The table lists the density of states near the Fermi level, volume per atom and Fermi velocity of 11 crystals that contain platinum, calculated with LDA in GPAW. The column of mean atomic mass is derived from the formula and is not a result of the calculations.

```
crystal,structure,DOS within 0.2 eV of the Fermi level (states/eV per atom),volume per atom (Å³),mean Fermi velocity (×10⁵ m/s),mean atomic mass (u)
Au3Pt,Cu3Au type,0.5,16.3,6.861,196.5
PtRu3,Cu3Au type,1.0,13.4,6.312,124.6
AlPt,R-3m,0.3,14.4,9.808,111.0
PtRhSi,half-Heusler,0.3,14.4,9.046,108.7
Li2GaPt,F-43m,0.3,13.1,8.891,69.7
PtGe,wurtzite,0.4,16.4,3.985,133.9
PdPt,R-3m,1.8,14.4,3.600,150.8
Cu3Pt,Cu3Au type,0.5,12.0,5.664,96.4
ScPt2Sn,Heusler,0.5,16.9,6.348,138.5
ScPt3,Cu3Au type,0.6,15.1,4.083,157.5
Ag3Pt,Cu3Au type,0.3,15.6,8.476,129.7
```

In most cases, a crystal whose mean atomic mass is higher also has a larger volume per atom. PdPt and Ag3Pt run against this tendency. PdPt has the higher mean atomic mass, 150.8 u against 129.7 u, but its volume per atom, 14.4 Å³, is smaller than the 15.6 Å³ of Ag3Pt. Likewise, ScPt3 has a higher mean atomic mass than PtGe (157.5 u vs. 133.9 u) and nevertheless a smaller volume per atom (15.1 Å³ vs. 16.4 Å³). Series with one element going down a group: Cu3Pt 12.0 Å³, Ag3Pt 15.6 Å³, Au3Pt 16.3 Å³. The volume per atom rises throughout. In the table, ScPt2Sn has the largest volume per atom, at 16.9 Å³, and Cu3Pt has the smallest volume per atom, at 12.0 Å³.